# Crystals that contain mercury compared by mean nearest-neighbour distance and formation energy

Using UPET with PET-OMAD-S, mean nearest-neighbour distance and formation energy were calculated for 19 crystals that contain mercury. The table gives the results. Unlike the other columns, the mean atomic mass needs no calculation, only the formula.

| crystal | structure | mean atomic mass (u) | mean nearest-neighbour distance (Å) | formation energy (eV/atom) |
|---|---|---|---|---|
| ZnCdHgS3 | Cm | 79.09 | 2.39 | −0.540 |
| Zn2Cd2HgSeS4 | Cm | 76.34 | 2.41 | −0.587 |
| Be2HgTe2Se | I-4m2 | 92.13 | 2.43 | −0.331 |
| Cu2HgBr4 | I-42m | 92.47 | 2.45 | −0.438 |
| Zn2Cd2HgSe3S2 | Cm | 85.72 | 2.45 | −0.560 |
| MgHgS2 | P-4m2 | 72.25 | 2.47 | −0.799 |
| Cd4HgS5 | P6_3mc | 81.05 | 2.53 | −0.544 |
| Hg3SeS2 | Cm | 124.14 | 2.56 | −0.189 |
| Hg6TeSe2S3 | Cm | 132.11 | 2.59 | −0.171 |
| Mg2Hg2Te2SeS | Pmm2 | 102.00 | 2.61 | −0.585 |
| CdHgTeS | P3m1 | 118.16 | 2.61 | −0.305 |
| Hg4Te2SeS | R3m | 146.07 | 2.67 | −0.137 |
| Cd3HgTe3S | Pm | 119.08 | 2.67 | −0.334 |
| ZnCdHgTe3 | Imm2 | 126.86 | 2.73 | −0.295 |
| Hg2TeS | R-3m | 140.21 | 2.82 | −0.055 |
| CdHg5Te6 | P31m | 156.75 | 2.82 | −0.173 |
| CaHg2Sb2 | P-3m1 | 136.96 | 2.92 | −0.335 |
| NaHg | Cmcm | 111.79 | 3.06 | −0.245 |
| Sr2AlCdHg4 | R-3m | 139.62 | 3.13 | −0.379 |

The formation energy ranges from −0.799 eV/atom for MgHgS2 to −0.055 eV/atom for Hg2TeS. Crystals with a higher formation energy mostly have a higher mean atomic mass as well, though not in every case. Compare NaHg with Sr2AlCdHg4. The formation energy of NaHg is −0.245 eV/atom, that of Sr2AlCdHg4 −0.379 eV/atom, and yet the mean atomic mass of NaHg (111.79 u) is lower than that of Sr2AlCdHg4 (139.62 u). Here too the tendency breaks down. With −0.540 eV/atom, ZnCdHgS3 has a higher formation energy than Mg2Hg2Te2SeS (−0.585 eV/atom). Its mean atomic mass of 79.09 u is nonetheless lower than the 102.00 u found for Mg2Hg2Te2SeS. The 9 crystals that contain tellurium have a mean formation energy of −0.265 eV/atom. The others average −0.462 eV/atom.